### Computed median optical transition energy, onset of strong absorption and reflectance at 589 nm for crystals that contain phosphorus

I calculated the median optical transition energy, onset of strong absorption and reflectance at 589 nm of 7 crystals that contain phosphorus with r2SCAN (shifted to the evGW0@r2SCAN gap) in VASP, and the table below lists the results. Unlike the other columns, the mean atomic mass is not computed but read off the formula.

\begin{tabular}{lrrrr}
\hline
crystal & median optical transition energy (eV) & mean atomic mass (u) & onset of absorption above 10 per μm (eV) & reflectance at 589 nm (\%) \\
\hline
Si2PN3 (P2\_1) & 7.70 & 21.5 & 3.87 & 20.1 \\
MgP4 (P2\_1/c) & 5.54 & 29.6 & 2.96 & 28.4 \\
Mg2AsP7 (P1) & 5.36 & 34.0 & 2.80 & 29.4 \\
Ge2PN3 (P2\_1) & 5.81 & 36.4 & 2.72 & 27.6 \\
Sc2In2P3F3 (C2) & 4.59 & 46.9 & 2.44 & 27.6 \\
MgAs2P2 (P2\_1/c) & 4.90 & 47.2 & 2.36 & 32.3 \\
MgAs3P (Pc) & 4.60 & 56.0 & 2.21 & 34.3 \\
\hline
\end{tabular}

I get the lowest median optical transition energy for Sc2In2P3F3 (4.59 eV) and the highest median optical transition energy for Si2PN3 (7.70 eV). The onset of strong absorption and the median optical transition energy tend to rise together in this table, although a few rows break the pattern. One exception is MgP4: its onset of strong absorption is higher than that of Ge2PN3 (2.96 eV against 2.72 eV), yet its median optical transition energy is lower (5.54 eV against 5.81 eV). Taking only the 3 crystals that contain arsenic, I get a mean median optical transition energy of 4.95 eV. The others give 5.91 eV.